The values of maximum shift of a host atom and defect formation energy below were calculated, not measured. They cover 11 point defects in crystals that contain nickel and were obtained with PBEsol in the unnamed code.

| crystal | crystal structure | defect | max. shift of a host atom (Å) | defect formation energy (eV) |
|---|---|---|---|---|
| FeNi | P4/mmm | Ni-on-Fe antisite, cell of 32 atoms | 0.0 | 0.1 |
| Mn2Ni3Pt3 | P4mm | Mn-on-Ni antisite (next to 4 Mn, 6 Ni and 2 Pt), cell of 32 atoms | 0.0 | 0.6 |
| Co3NiSi8 | Cmmm | Ni-on-Si antisite (next to 2 Co and 2 Ni), cell of 24 atoms | 0.0 | 1.3 |
| CoNiPd | P3m1 | Ni vacancy, cell of 26 atoms | 0.0 | 1.8 |
| Ti2Al2NiCu2Ir | P-4m2 | Al-on-Ir antisite, cell of 32 atoms | 0.1 | 1.7 |
| Al2NiRu | Heusler | Al-on-Ru antisite, cell of 32 atoms | 0.1 | 1.9 |
| FeCoNi6 | P4/mmm | Ni vacancy (next to 2 Co, 2 Fe and 8 Ni), cell of 31 atoms | 0.1 | 1.8 |
| FeNi2Pt | Cmmm | Pt vacancy, cell of 31 atoms | 0.1 | 2.2 |
| Mg3Ni20B6 | Fm-3m | Ni interstitial, cell of 30 atoms | 0.1 | 2.2 |
| SrNiAgAs2 | I-4m2 | As-on-Ag antisite, +2% biaxial strain in the (001) plane, cell of 25 atoms | 0.5 | 0.7 |
| ThNi2 | cubic Laves | Th vacancy, cell of 23 atoms | 0.6 | -0.9 |

No clear pattern links the maximum shift of a host atom to the defect formation energy in this set.

We consider neutral defects only. Each energy assumes that atoms are exchanged with the pure elements.